Results for crystals that contain sulfur: densities

Listed here are the densities of 11 crystals that contain sulfur, as obtained from revPBE calculations run in the unnamed plane-wave code. The mean atomic mass is given by the formula of each crystal and was not computed.

```
crystal,mean atomic mass (u),density (g/cm³)
SnS (zinc blende),75.4,3.50
ZnS (zinc blende),48.7,3.90
CdS (zinc blende),72.2,4.48
MnS (zinc blende),43.5,4.59
SnS (rock salt),75.4,4.90
SnS (Cmcm),75.4,5.04
CuS (rock salt),47.8,5.30
LaS (rock salt),85.5,5.48
EuS (rock salt),92.0,5.89
HgS (zinc blende),116.3,6.96
PbS (rock salt),119.6,7.13
```

The highest density in the table belongs to PbS, at 7.13 g/cm³. The lowest belongs to SnS (zinc blende), at 3.50 g/cm³. In most cases, the crystals with a higher mean atomic mass are also those with a higher density. One exception is SnS (zinc blende). Its mean atomic mass is higher than that of CuS (75.4 u against 47.8 u), and still its density, at 3.50 g/cm³, is lower than that of CuS, at 5.30 g/cm³. SnS (zinc blende) has the heavier atoms and still the lower density. The volume per atom explains this fully: 35.7 Å³ for SnS (zinc blende), against 15.0 Å³ for CuS. With density given by mean atomic mass over volume per atom, the volume difference wins.

With revPBE, the calculated volumes usually come out slightly above the measured values, and the densities correspondingly slightly below.